### Calculated Poisson's ratio and transverse speed of sound of crystals that contain vanadium

The Poisson's ratio and transverse speed of sound of 11 crystals that contain vanadium were calculated with PET-OMAD-S in UPET and are listed below.

```
crystal,Poisson's ratio,transverse speed of sound (km/s)
Zr2VB6 (R-3m),0.17,5.902
VMoSi4 (C2/m),0.19,5.167
HfV2Si6 (C222),0.21,4.359
V4AsPC2 (P-3m1),0.24,4.660
ZrVC2 (P4/mmm),0.24,4.989
Ta2VC3 (Immm),0.27,3.675
ZrTiVN3 (I4mm),0.27,4.604
HfVWC2 (R3m),0.28,3.163
ZrTaV2N4 (R-3m),0.33,3.394
YVO4 (I4_1/amd),0.33,3.394
Nb3VFe4Sb4 (P-43m),0.34,2.755
```

Poisson's ratio: maximum 0.34 (Nb3VFe4Sb4), minimum 0.17 (Zr2VB6). The Poisson's ratio tends to be lower where the transverse speed of sound is higher. An exception: the transverse speed of sound of V4AsPC2 is higher than that of HfV2Si6 (4.660 km/s against 4.359 km/s), but its Poisson's ratio is higher (0.24 against 0.21).